**Volume per atom, maximum zone-centre phonon frequency without LO shift, minimum optical phonon frequency and formation energy of crystals of four elements**

The table below contains 11 crystals of four elements. For each of them it gives the volume per atom, maximum zone-centre phonon frequency without LO shift, minimum optical phonon frequency and formation energy, which were calculated with MACE-MPA-0 using MACE.

```
crystal      structure  volume per atom (Å³)  max. phonon at Γ, no LO shift (cm⁻¹)  min. optical phonon at Γ (cm⁻¹)  formation energy (eV/atom)
MnFeCoPd          P4mm                13.194                                   216                              129                       0.028
La2ZrZnO6        Fm-3m                13.616                                   792                             -274                      -2.939
MgAg2SiO4          I-4                13.624                                   823                               22                      -1.884
LaTaCd2N4        I-4m2                14.325                                   604                             -231                      -0.472
InAgGe2O6          R-3                14.233                                   556                               36                      -1.444
Cr3Fe3Ni2P2      P-4m2                13.487                                   367                              -92                       0.224
Zn6Al3GaO12         Cm                11.089                                   741                               64                      -2.089
NbIrRu2O8         Imm2                11.345                                   694                               83                      -1.469
GaInAg2S4          I-4                23.769                                   313                               41                      -0.485
SnPbTeS           Pmm2                31.782                                   177                              -57                      -0.376
GaInAu2S4          I-4                23.237                                   296                              -29                      -0.331
```

Cr3Fe3Ni2P2 has the highest formation energy in this set, 0.224 eV/atom, while La2ZrZnO6 has the lowest, -2.939 eV/atom. There is a tendency, with some exceptions, for the maximum zone-centre phonon frequency without LO shift to be lower in crystals where the formation energy is higher. Cr3Fe3Ni2P2 and SnPbTeS go against this tendency. The formation energy of Cr3Fe3Ni2P2 (0.224 eV/atom) is higher than that of SnPbTeS (-0.376 eV/atom), yet its maximum zone-centre phonon frequency without LO shift (367 cm⁻¹) is higher than the maximum zone-centre phonon frequency without LO shift of SnPbTeS (177 cm⁻¹). Among the crystals, 5 contain oxygen. Their mean formation energy is -1.965 eV/atom, compared with -0.235 eV/atom for the others.

Where a phonon frequency is listed with a minus sign, the frequency is imaginary. A structure with such a mode is not stable in the form shown here.